This table gathers formation energy, elastic constant C13 and Young's modulus for 12 crystals of space group R3m. All of them came from PET-MAD-S 1.6 calculations run in UPET.

```
crystal,formation energy (eV/atom),C13 (GPa),Young's modulus (GPa)
Ti2V2WC5,-0.64,161,418.0
SiGe4SnN8,-0.13,92,408.9
HfTi4CN4,-1.81,152,403.2
B4P3N,-0.35,60,341.0
Si4Ge5C,0.25,43,134.1
Al7As6P,-0.63,34,101.9
Zn5TeSe2S2,-0.83,35,77.8
Zn4CdS5,-0.97,44,75.0
BSbAsP,0.03,6,69.5
SiPb2C,1.06,36,69.2
Al2GaInSb4,-0.24,26,62.8
Sr2ClF3,-3.88,28,53.4
```

The Young's modulus ranged from 53.4 GPa for Sr2ClF3 to 418.0 GPa for Ti2V2WC5. Broadly, the crystals with the higher Young's moduli were also those with the higher elastic constants C13. A counterexample came from Al7As6P and Zn4CdS5: with 101.9 GPa the Young's modulus of Al7As6P was higher than the 75.0 GPa of Zn4CdS5, but its elastic constant C13 of 34 GPa was lower than 44 GPa. The expected order also failed to hold for BSbAsP and Sr2ClF3. It was BSbAsP that had the higher Young's modulus, 69.5 GPa against 53.4 GPa, but the elastic constant C13 of BSbAsP was lower, 6 GPa against 28 GPa for Sr2ClF3.